**Computed volume per atom, net spin moment per atom and formation energy of crystals of space group P-62m**

For this part of the report, 10 crystals of space group P-62m were calculated with PBE+U in VASP 6.6.1, and their volume per atom, net spin moment per atom and formation energy are given in the table. The column with the mean atomic mass was added from the formulas and was not an output of the calculations.

```
crystal       volume per atom (Å³)  net moment per atom (μB)  mean atomic mass (u)  formation energy (eV/atom)
Gd5CuBi3                      28.1                     4.355                164.08                       −0.67
Eu3Rh9Ge2Pb3                  18.9                     1.215                126.41                       −0.36
Ba4Ni3F14                     15.7                     0.095                 47.21                       −3.38
Ba2Sr2Co3F14                  15.1                     0.143                 42.51                       −3.40
Ba3Mn3B2O12                   12.6                     0.450                 39.52                       −2.52
Ba3Cr3B2O12                   12.7                     0.300                 39.08                       −2.64
Ba3V3B2O12                    12.9                     0.150                 38.92                       −2.89
Sr4Co3F14                     14.2                     0.429                 37.77                       −3.38
Sr2Ca2Mn3F14                  13.8                     0.238                 32.68                       −3.66
Ca4Ni3F14                     12.4                     0.095                 28.68                       −3.36
```

When the crystals were compared, those with a larger net spin moment per atom mostly also had a higher formation energy. This did not hold for Sr2Ca2Mn3F14 and Ca4Ni3F14. The net spin moment per atom of Sr2Ca2Mn3F14 was larger, 0.238 μB against 0.095 μB, yet its formation energy was lower, −3.66 eV/atom against −3.36 eV/atom. Splitting the table into the 5 crystals that contain fluorine and the rest gave a mean formation energy of −3.44 eV/atom for the first group and −1.82 eV/atom for the second.